### Volume per atom, formation energy and lattice parameter b for a set of crystals of space group P2_1/m that contain nitrogen

The table lists volume per atom, formation energy and lattice parameter b for 12 crystals of space group P2_1/m that contain nitrogen. All values were calculated with PET-MAD-S 1.6+D3(BJ) in UPET.

```
crystal,volume per atom (Å³),formation energy (eV/atom),b (Å)
HfTiN2Cl2,18.0,-2.01,3.37
Sc2InN3,11.6,-1.54,3.21
HfSi2N4,12.2,-1.39,3.04
ZrSi2N4,12.3,-1.35,3.06
Hf2GeN4,14.5,-1.21,3.35
HfSiGeN4,12.8,-1.04,3.11
Si2GeN4,10.9,-0.99,2.95
Ge2SiN4,11.5,-0.61,3.01
AlB3P2N2,13.1,-0.36,2.97
Ge2SnN4,13.6,-0.07,3.18
InB3P2N2,14.0,-0.06,3.04
GeSn2N4,15.1,0.06,3.30
```

The largest volume per atom belongs to HfTiN2Cl2. The smallest belongs to Si2GeN4. On the whole, the volume per atom follows the lattice parameter b upward.

One exception involves Sc2InN3 and InB3P2N2. Of the two, Sc2InN3 has the larger lattice parameter b, 3.21 Å to 3.04 Å. Its volume per atom, at 11.6 Å³, is smaller than the 14.0 Å³ of InB3P2N2. Averaged over the 5 crystals that contain silicon, the volume per atom is 11.9 Å³. The remaining crystals give 14.3 Å³.